# Table of mean nearest-neighbour distance and net spin moment per atom for crystals of space group P4mm

For 9 crystals of space group P4mm, we calculated the mean nearest-neighbour distance and net spin moment per atom with PBEsol, running GPAW. Here is what came out.

| crystal | mean nearest-neighbour distance (Å) | net moment per atom (μB) |
|---|---|---|
| CaMn2AlBi4 | 2.883 | 0.00 |
| CoAg | 2.574 | 0.81 |
| MnFeNiPd | 2.529 | 1.84 |
| Fe2Co3Pt3 | 2.523 | 1.46 |
| Al3CoNiIr | 2.495 | 0.08 |
| MnAlCoNi | 2.461 | 1.13 |
| MnCdCoSi | 2.455 | 0.62 |
| Cr2Cu2AsP | 2.379 | 0.02 |
| CuPb2H4BrClO4 | 1.515 | 0.08 |

The mean nearest-neighbour distance and the net spin moment per atom don't seem to be connected in any clear way here. Compare Al3CoNiIr and MnAlCoNi. Their mean nearest-neighbour distance values, 2.495 Å and 2.461 Å, are nearly equal, whereas their net spin moment per atom values, 0.08 μB and 1.13 μB, are clearly apart. None of the other crystals reaches the mean nearest-neighbour distance of CaMn2AlBi4, which is 2.883 Å, and none goes below that of CuPb2H4BrClO4, which is 1.515 Å.